Here we have 7 point defects in crystals that contain hydrogen. Their change in volume per atom, gap between filled and empty levels and distance to the site's neighbours were computed with PBEsol, using the unnamed code.

```
crystal    crystal structure                      defect  change in volume (%)  gap between filled and empty levels (eV)  mean distance to neighbours (Å)
MnNiHO3               Cmc2_1  Al-doped, cell of 24 atoms                 -0.91                                     0.751                           1.8706
MnH4Cl2O2               C2/m  Al-doped, cell of 36 atoms                 -4.24                                     0.625                           1.8861
CsHClF                  Ima2   S-doped, cell of 32 atoms                 -1.18                                     0.618                           1.7139
Li4HN                 I4_1/a  Si-doped, cell of 60 atoms                  5.42                                     0.282                           2.4307
NaHO                  P2_1/m                    6.25% Ba                 12.05                                     0.000                           2.7682
KCuH3                 I4/mcm  Ba-doped, cell of 40 atoms                  1.10                                     0.000                           2.7115
Ca2AsH                P4/mmm  Ge-doped, cell of 32 atoms                  0.29                                     0.000                           3.0372
```

The gap between filled and empty levels and the distance to the site's neighbours tend to move in opposite directions: where the gap between filled and empty levels is larger, the distance to the site's neighbours is mostly smaller. The tendency does not hold for Al-doped MnNiHO3 and S-doped CsHClF. The gap between filled and empty levels is 0.751 eV for Al-doped MnNiHO3 and 0.618 eV for S-doped CsHClF, while the distance to the site's neighbours is 1.8706 Å and 1.7139 Å respectively, so the distance to the site's neighbours of Al-doped MnNiHO3 is larger.